Table of calculated formation energy, density and mean nearest-neighbour distance: crystals that contain silicon

Listed below are 9 crystals that contain silicon together with their formation energy, density and mean nearest-neighbour distance. Each value comes from a calculation with MACE-MPA-0+D3(BJ) in MACE.

| crystal | structure | formation energy (eV/atom) | density (g/cm³) | mean nearest-neighbour distance (Å) |
|---|---|---|---|---|
| Mg6SiGe2 | Immm | -0.231 | 2.853 | 2.71 |
| K2Ag2SiGeO6 | C2 | -1.701 | 4.531 | 1.95 |
| ZrSiO4 | R-3m | -2.688 | 5.335 | 1.94 |
| HfSiO4 | P-4m2 | -2.887 | 7.389 | 1.87 |
| Hg2SiO4 | Fddd | -1.537 | 8.020 | 1.78 |
| HfSi2N4 | Pm | -1.244 | 5.676 | 1.77 |
| SnSiO4 | I-4 | -2.231 | 3.285 | 1.69 |
| SiGe3O8 | P3m1 | -1.984 | 2.574 | 1.68 |
| SiC7 | P3m1 | 0.316 | 3.446 | 1.56 |

Of the crystals in the table, SiC7 has the highest formation energy, at 0.316 eV/atom, and HfSiO4 has the lowest, at -2.887 eV/atom. No consistent pattern links the density to the formation energy here. The 6 crystals that contain oxygen have a mean formation energy of -2.171 eV/atom. For the others, the mean is -0.386 eV/atom.